### Crystals of two elements: Fermi velocity and density of states near the Fermi level

This table covers 19 crystals of two elements. Their Fermi velocity and density of states near the Fermi level were calculated in FLEUR at the PBE level. Before these calculations, the crystal structures were relaxed with PBEsol. Mean atomic masses come from the chemical formulas, not from the calculations.

| crystal | mean Fermi velocity (×10⁵ m/s) | mean atomic mass (u) | DOS within 0.2 eV of the Fermi level (states/eV per atom) |
|---|---|---|---|
| InSn (R-3m) | 13.3 | 116.76 | 0.47 |
| In2Pt (antifluorite) | 11.4 | 141.57 | 0.38 |
| PtSe (rock salt) | 11.2 | 137.03 | 0.51 |
| BP (rock salt) | 10.9 | 20.89 | 0.37 |
| WMo3 (P2/m) | 7.1 | 117.92 | 0.58 |
| VPt2 (Immm) | 4.7 | 147.03 | 0.68 |
| NbRu (P4/mmm) | 4.7 | 96.99 | 1.16 |
| PtMo (P4/mmm) | 4.5 | 145.52 | 0.88 |
| WAs (I4_1md) | 4.1 | 129.38 | 0.62 |
| CrC (WC type) | 3.7 | 32.00 | 0.31 |
| HgPd3 (Cu3Au type) | 3.5 | 129.96 | 0.97 |
| TiS (P4/nmm) | 3.5 | 39.96 | 0.86 |
| Ta2Co (antifluorite) | 3.4 | 140.28 | 1.10 |
| Zr3Hf (P-6m2) | 3.1 | 113.04 | 0.96 |
| CuIr (NiAs type) | 3.0 | 127.88 | 1.22 |
| ZrTa (P-3m1) | 2.9 | 136.09 | 1.51 |
| ZrTi (P-3m1) | 2.5 | 69.55 | 1.03 |
| VAs (NiAs type) | 2.2 | 62.93 | 0.66 |
| TmP (rock salt) | 0.6 | 99.95 | 5.87 |

Of all entries, InSn has the highest Fermi velocity, at 13.3 ×10⁵ m/s, and TmP the lowest, at 0.6 ×10⁵ m/s. On the whole, entries whose density of states near the Fermi level is higher show a lower Fermi velocity. Despite a density of states near the Fermi level of 1.16 states/eV per atom, higher than the 0.66 states/eV per atom of VAs, NbRu has a Fermi velocity of 4.7 ×10⁵ m/s, which is higher than the 2.2 ×10⁵ m/s of VAs. For the 4 crystals that contain platinum, the mean Fermi velocity is 8.0 ×10⁵ m/s, compared with 4.6 ×10⁵ m/s for all other entries.